For this part of the report we calculated the minimum direct gaps of 10 crystals of space group P4mm that contain oxygen using SCAN in VASP 6.6.1, and the results are collected in the table. For the crystal structures we relied on a previous relaxation done with PBE. The mean atomic mass column is simply worked out from each formula.

| crystal | mean atomic mass (u) | minimum direct gap (eV) |
|---|---|---|
| WMoO6 | 47.0 | 0.444 |
| BaTi2PbO6 | 53.6 | 2.531 |
| CaTi2PbO6 | 43.9 | 2.727 |
| TiSnPb2O6 | 67.7 | 2.478 |
| Ca2ZrHfO6 | 44.6 | 4.391 |
| BaTiO3 | 46.6 | 2.733 |
| BaCaTi2O6 | 36.9 | 2.459 |
| Ti2SnPbO6 | 51.8 | 2.447 |
| SrTi2PbO6 | 48.7 | 2.497 |
| ZrTiPb2O6 | 64.9 | 3.208 |

Ca2ZrHfO6 comes out with the largest minimum direct gap in the table, 4.391 eV, while WMoO6 has the smallest, 0.444 eV. For these crystals, the minimum direct gap does not follow the mean atomic mass in any obvious way. For the 3 crystals in the table that contain calcium, the mean minimum direct gap comes to 3.192 eV. For all the others it is 2.334 eV. CaTi2PbO6 and Ca2ZrHfO6 have nearly the same mean atomic mass (43.9 u and 44.6 u), but their minimum direct gaps are clearly different (2.727 eV and 4.391 eV). In CaTi2PbO6 2.727 eV, SrTi2PbO6 2.497 eV, BaTi2PbO6 2.531 eV, only one element is replaced, each time by the one below it in the same group, yet the minimum direct gap shows no steady trend.